### Calculated formation energy, shear modulus and Debye temperature of crystals that contain silicon

The table lists the formation energy, shear modulus and Debye temperature of 18 crystals that contain silicon, calculated with PET-MAD-S 1.6 in UPET.

```
crystal	structure	formation energy (eV/atom)	shear modulus (GPa)	elastic Debye temperature (K)
Mg2SiGeN4	Pc	-1.08	101.1	761.8
NbSi2C3	P3m1	-0.11	112.7	738.9
Ti3VSi4	Pm	-0.71	101.5	647.7
Zr5SiN6	C2/m	-1.57	132.9	644.6
TiMoSi2Ge2	F222	-0.34	122.3	579.2
Si5Ge	P3m1	0.00	53.3	520.4
ZrVSi2	Pmmm	-0.31	61.8	454.8
Ti2NbSi2Ge	P2/m	-0.45	50.5	399.5
HfSi2Ge2SnN8	Pm	-0.68	37.7	373.2
TiWSiGe	Pmm2	-0.16	64.5	358.1
BaSrSi2N4	Cmc2_1	-1.40	31.6	351.6
Si5Sn3	P-43m	0.15	36.4	337.2
Ca2AuPd3Si4	C222	-0.75	42.7	324.1
Hf2TiSi3	P-3m1	-0.55	47.1	318.8
Si3Ge4Pb	Cm	0.15	37.9	314.0
Si4Ge4Sn3Pb	P1	0.13	30.9	274.0
ZnSiSb2	I-42d	-0.03	30.7	269.4
SiSn2Pb5	P3m1	0.24	13.8	137.9
```

There is a general trend in the table. When the Debye temperature is higher, the shear modulus is in most cases higher as well. Compare Mg2SiGeN4 with Zr5SiN6: the Debye temperature is higher for Mg2SiGeN4 (761.8 K) than for Zr5SiN6 (644.6 K), while the shear modulus of Mg2SiGeN4 (101.1 GPa) is lower than that of Zr5SiN6 (132.9 GPa). This is an exception to the tendency. Averaged over the 4 crystals that contain tin, the shear modulus comes to 29.7 GPa, compared with 70.8 GPa for the rest. Of the crystals in the table, Zr5SiN6 has the highest shear modulus (132.9 GPa) and SiSn2Pb5 has the lowest shear modulus (13.8 GPa).

Some of these crystals exist only on paper, and calculations like these do not show which of them can be made.